**Work function and density of states near the Fermi level of films that contain nitrogen**

Calculated values of the work function and density of states near the Fermi level are reported for 9 films that contain nitrogen. CP2K was used throughout, with PBE as the method. All calculations were performed on geometries previously relaxed with PBEsol.

| crystal | crystal structure | film | work function (eV) | DOS within 0.2 eV of the Fermi level (states/eV per atom) |
|---|---|---|---|---|
| Ti2N(100) | rutile | 7.4 Å | 3.00 | 1.156 |
| Zr2N(001) | rutile | 6.5 Å | 3.03 | 0.901 |
| Ta2WN3(10-10) | P-62m | 4.5 Å | 4.52 | 0.652 |
| Zr3CN2(10-10) | P-3m1 | 8.5 Å | 3.59 | 0.324 |
| ZrN(001) | rock salt | 6.8 Å | 2.35 | 0.295 |
| Hf4CN(010) | Cmmm | 15.1 Å | 3.36 | 0.600 |
| TaNbN2(10-10) | – | 10 Å, N at the surface | 4.16 | 0.407 |
| TaNbCN(11-20) | R3m | 6.3 Å | 3.96 | 0.552 |
| Nb2WCN2(010) | Amm2 | 7.3 Å | 4.19 | 0.478 |

Of all entries, Ta2WN3(10-10) shows the largest work function (4.52 eV) and ZrN(001) the smallest (2.35 eV). The work function does not vary in any systematic way with the density of states near the Fermi level for these crystals.